# Crystals of space group P-6m2 compared by density, elastic constant C44 and elastic constant C11

For 18 crystals of space group P-6m2 we calculated density, elastic constant C44 and elastic constant C11 with MACE-MPA-0, using MACE 0.3.16, and collected the results in the table.

```
crystal     density (g/cm³)  C44 (GPa)  C11 (GPa)
AlSb2P3                3.94       11.5       44.0
Li2NbCuO4              4.14       27.8      131.4
BaSrZn2Ge2             5.15       23.1       91.6
ScAl2Sb3               5.32       29.0       68.5
ZnGa2SnO6              5.80       31.1        2.9
GaCuO2                 5.93       40.0      148.9
GaFe2Si                6.21       69.5      260.6
Zr4GaIn                7.16       50.9      159.0
Mn3Al3IrSn             7.97       32.4      180.7
MnFe2Co                8.52       52.0      260.9
In3Pd8Sb              10.51       12.3      174.3
Ta2AsP                11.92      149.5      296.0
RhRu3                 12.12      161.2      642.2
TiTa6SiC4             12.70       92.5      423.1
Fe3W3Sn2              12.77       28.5      205.4
ZrTa6SiC4             12.82       50.2      386.0
HfTa6SiC4             13.75       60.1      407.4
VW4C5                 13.95      206.7      777.3
```

In most pairs, the crystal with the higher elastic constant C11 also has the higher density. An exception appears with Li2NbCuO4 (elastic constant C11 131.4 GPa, density 4.14 g/cm³) and ZnGa2SnO6 (elastic constant C11 2.9 GPa, density 5.80 g/cm³): the crystal with the higher elastic constant C11, Li2NbCuO4, has the lower density. Averaged over the 4 crystals that contain carbon, the elastic constant C11 is 498.4 GPa, against 190.5 GPa for the rest. These results do not show that each crystal can be made. Some of them exist only on paper.